## Calculated density and elastic constant C11 for a set of crystals of space group R-3m that contain selenium

Using PET-OMat-S within UPET, we calculated the density and elastic constant C11 of 12 crystals of space group R-3m that contain selenium. The results are collected in the table.

```
crystal      density (g/cm³)  C11 (GPa)
Pb5TeSe4                 7.9      71.36
Pb2TeSe                  7.9      69.30
Pb5Se3S2                 7.7      77.80
Pb7Se3S4                 7.6      79.59
GeBi2Te2Se2              7.4      73.08
HgPSe2                   7.3      96.18
Ge2Pb3Se5                7.2      80.08
Sn2TeSe                  6.1      69.09
Sn5Se4S                  5.7      78.03
Y4Se3                    5.4     106.35
LiVSe2                   4.8      74.27
K4SeS                    2.0      27.57
```

The elastic constant C11 ranges from 27.57 GPa for K4SeS to 106.35 GPa for Y4Se3. No consistent trend connects the density with the elastic constant C11 in the present data.